Here we collect the formation energy and volume per atom of 9 crystals that contain silver. The values come from calculations with MACE-MPA-0, run in MACE.

| crystal | structure | formation energy (eV/atom) | volume per atom (Å³) |
|---|---|---|---|
| LiAg2Sn | P4_2/mmc | -0.15 | 18.81 |
| AgPt5 | P4/mmm | 0.01 | 15.99 |
| TaAlCuAg | F-43m | 0.16 | 15.44 |
| GaAgSe2 | P3m1 | -0.30 | 22.73 |
| AlAg | P2_1/m | -0.05 | 17.19 |
| AgPS3 | C2/m | -0.18 | 24.73 |
| Li2AgBr3 | C2/m | -1.25 | 22.74 |
| KAgIBr | R3m | -1.04 | 33.76 |
| TlAgI2 | P4/mmm | -0.37 | 33.16 |

The lowest formation energy belongs to Li2AgBr3 (-1.25 eV/atom). The highest belongs to TaAlCuAg (0.16 eV/atom). The formation energy and the volume per atom tend to move in opposite directions. A higher formation energy usually goes with a smaller volume per atom. An exception is TlAgI2. Its formation energy of -0.37 eV/atom is higher than the -1.25 eV/atom of Li2AgBr3. Its volume per atom of 33.16 Å³ is larger than the 22.74 Å³ of Li2AgBr3.